The table below lists the ionisation energy and band gap of 7 sheets that contain oxygen, all calculated with r2SCAN+D4 in VASP. The atomic positions and cell shapes had already been relaxed with PBE+D3(BJ) before the present calculations.

| crystal | form | ionisation energy (eV) | band gap (eV) |
|---|---|---|---|
| MgH2O2 | 5 layers | 4.73 | 4.1 |
| CaCdH4O4 | 3 layers | 4.85 | 3.3 |
| SI2O6 | 2 layers | 7.62 | 2.3 |
| Bi4BrCl3O4 | single layer | 7.69 | 3.1 |
| BiClO | 3 layers | 7.82 | 3.1 |
| AlOF | 3 layers | 8.39 | 6.4 |
| LiIO4 | 2 layers | 8.81 | 2.6 |

Of the crystals listed, LiIO4 has the highest ionisation energy, 8.81 eV, and MgH2O2 the lowest, 4.73 eV. Knowing the ionisation energy of a crystal in this table tells us little about its band gap.